# Computed volume per atom and density for crystals that contain oxygen

The values below are calculated with Buckingham in LAMMPS 22 Jul 2025 and cover the volume per atom and density of 14 crystals that contain oxygen.

```
crystal,structure,volume per atom (Å³),density (g/cm³)
TiO2,fluorite,9.25,4.78
TiO2,P4_2/nmc,9.57,4.62
TiO2,Pbcn,10.01,4.42
TiO2,P4_2/mnm,10.12,4.37
TiO2,rutile,10.12,4.37
TiO2,Pbca,10.57,4.18
TiO2,I4_1/amd,11.34,3.90
TiO2,C2/m,11.94,3.70
TiO2,Pnma,17.11,2.58
TiO2,P3_221,21.40,2.07
TiO2,P3_121,21.41,2.07
TiO2,Fd-3m,25.49,1.73
TiO2,P6_3/mmc,25.50,1.73
TiO2,P4_12_12,25.50,1.73
```

The density and the volume per atom run in opposite directions, with a higher density generally going with a smaller volume per atom. To convert from structure to density, we divide the mean atomic mass (u) by the volume per atom (Å³) and multiply by 1.6605, which gives g/cm³.